This entry gives the calculated lattice parameter c and density for 6 crystals of space group P6_3/mmc that contain arsenic, obtained with PBE in SIESTA. Unlike the other columns, the mean atomic mass follows directly from the formula, not from the calculations.

| crystal | c (Å) | mean atomic mass (u) | density (g/cm³) |
|---|---|---|---|
| Na3As | 9.070 | 36.0 | 2.3 |
| Li3As | 7.839 | 23.9 | 2.4 |
| NaBeAs | 8.825 | 35.6 | 3.1 |
| CaHgAs | 7.227 | 105.2 | 7.2 |
| CaAuAs | 7.969 | 104.0 | 7.5 |
| SrPtAs | 8.996 | 119.2 | 8.1 |

No clear pattern connects the lattice parameters c in this table with the densities. Na3As shows the largest lattice parameter c in the table, at 9.070 Å, while CaHgAs shows the smallest lattice parameter c, at 7.227 Å.